The table lists the formation energy, density and volume per atom of 11 crystals that contain tungsten, as calculated with PBEsol in the unnamed code.

```
crystal	formation energy (eV/atom)	density (g/cm³)	volume per atom (Å³)
Na2Cu2WO6 (C2/m)	-1.469	5.6	12.280
WMoO6 (P4/nmm)	-2.075	5.6	13.938
Sr2CdWO6 (Pmmn)	-2.388	6.8	13.922
WO3 (P4/nmm)	-2.201	6.9	13.885
WMo7N8 (P-6m2)	-0.583	10.2	9.837
HfTiWC2 (R3m)	-0.660	11.7	12.284
WMoN2 (Pmc2_1)	-0.507	12.9	9.895
TaWMoC3 (P3m1)	-0.146	13.2	10.448
TiW2 (Fmmm)	-0.032	14.7	15.675
NiW3 (Cu3Au type)	0.167	17.6	14.386
Ir2W (cubic Laves)	0.315	20.7	15.195
```

The mean density is 6.2 g/cm³ for the 4 crystals that contain oxygen and 14.4 g/cm³ for all others. In general, the density is higher where the formation energy is higher. An exception is found for Na2Cu2WO6 and WO3: the formation energy of Na2Cu2WO6 is higher (−1.469 eV/atom against −2.201 eV/atom), yet its density is lower (5.6 g/cm³ against 6.9 g/cm³).